The lattice parameter a, formation energy, density and minimum direct gap of 8 crystals of space group P-4m2 that contain selenium were computed at the WC level with GPAW. The table below collects the results.

| crystal | a (Å) | formation energy (eV/atom) | density (g/cm³) | minimum direct gap (eV) |
|---|---|---|---|---|
| Cd2TeSe | 4.445 | -0.4564 | 5.8 | 0.393 |
| Sc3AgAs2Se2 | 4.308 | -0.8820 | 4.2 | 1.347 |
| LiInSe2 | 4.132 | -0.8332 | 4.5 | 1.160 |
| KInSe2 | 4.189 | -0.7658 | 3.8 | 0.964 |
| CdSnSe2 | 4.434 | -0.2939 | 5.0 | 0.588 |
| CdPbSe2 | 4.479 | -0.3734 | 6.0 | 1.012 |
| ZnCdSe2 | 4.118 | -0.6061 | 5.6 | 0.699 |
| Al3AgAs2Se2 | 3.996 | -0.4978 | 4.4 | 0.966 |

CdSnSe2 had the highest formation energy in the table (-0.2939 eV/atom), and Sc3AgAs2Se2 had the lowest formation energy (-0.8820 eV/atom). Crystals with a higher formation energy mostly had a higher density as well. Against this tendency, the density of CdSnSe2 (5.0 g/cm³) was lower than that of Cd2TeSe (5.8 g/cm³), even though its formation energy was higher (-0.2939 eV/atom against -0.4564 eV/atom). Of the entries, 4 contain cadmium. Their mean formation energy was -0.4325 eV/atom, compared with -0.7447 eV/atom for the others.